**Calculated defect formation energy and gap between filled and empty levels for point defects in crystals that contain oxygen**

The table lists defect formation energy and gap between filled and empty levels for 19 point defects in crystals that contain oxygen, all calculated with PBEsol in Quantum ESPRESSO 7.5.

```
crystal    crystal structure                                               defect  defect formation energy (eV)  gap between filled and empty levels (eV)
SiGeO4                   I-4                         Si vacancy, cell of 29 atoms                         12.08                                       3.3
BaAlBO3F2              P-62c                         Ba vacancy, cell of 47 atoms                         11.66                                       0.0
Mg6ZnCdO8               P2/m           Mg vacancy (site 4 of 4), cell of 31 atoms                          8.35                                       0.0
Ga2CdSnO6              P-3m1                         Ga vacancy, cell of 29 atoms                          7.11                                       0.0
ScAl2GaO6                 R3            O vacancy (site 1 of 2), cell of 39 atoms                          6.38                                       2.0
Sc2AlInO6                 R3    In-on-Sc antisite (site 1 of 2), cell of 40 atoms                          4.99                                       3.5
NaLiTa2O6                 R3                         Li vacancy, cell of 39 atoms                          4.86                                       0.0
Sc4SnO8                 C2/m  O vacancy (next to 1 Sc and 2 Sn), cell of 25 atoms                          4.60                                       1.7
TiGeO4                  Cmmm                  Ge-on-Ti antisite, cell of 24 atoms                          4.39                                       1.5
Hf2SiGeO8                I-4           O vacancy (next to 1 Ge), cell of 23 atoms                          4.03                                       3.2
NaNbO3                   R-3                  Nb-on-Na antisite, cell of 40 atoms                          3.10                                       0.2
AlGa2InO6                 R3                  Ga-on-Al antisite, cell of 40 atoms                          2.91                                       2.6
LiMnO2                  Fddd                         Li vacancy, cell of 31 atoms                          2.41                                       0.5
Mg3ZnO4                   Pm    Zn-on-Mg antisite (site 2 of 3), cell of 32 atoms                          2.38                                       2.4
BaCaGa4O8               Imm2                     H interstitial, cell of 29 atoms                          1.46                                       0.0
NbAlPb2O6               Pmm2                     H interstitial, cell of 31 atoms                          1.02                                       0.0
Sr5CdO6                 Pmmm                    Li interstitial, cell of 25 atoms                          0.85                                       0.0
ZrTiPb2O6               Pmm2                  Ti-on-Pb antisite, cell of 30 atoms                         -1.19                                       0.1
SnO2                    I4/m                    Li interstitial, cell of 37 atoms                         -2.17                                       0.0
```

Range of defect formation energy: from -2.17 eV for the Li interstitial in SnO2 up to 12.08 eV for the Si vacancy in SiGeO4. In this table the gap between filled and empty levels and the defect formation energy show no clear relation. All defects here are neutral, and their energies are for exchange of atoms with the pure elements.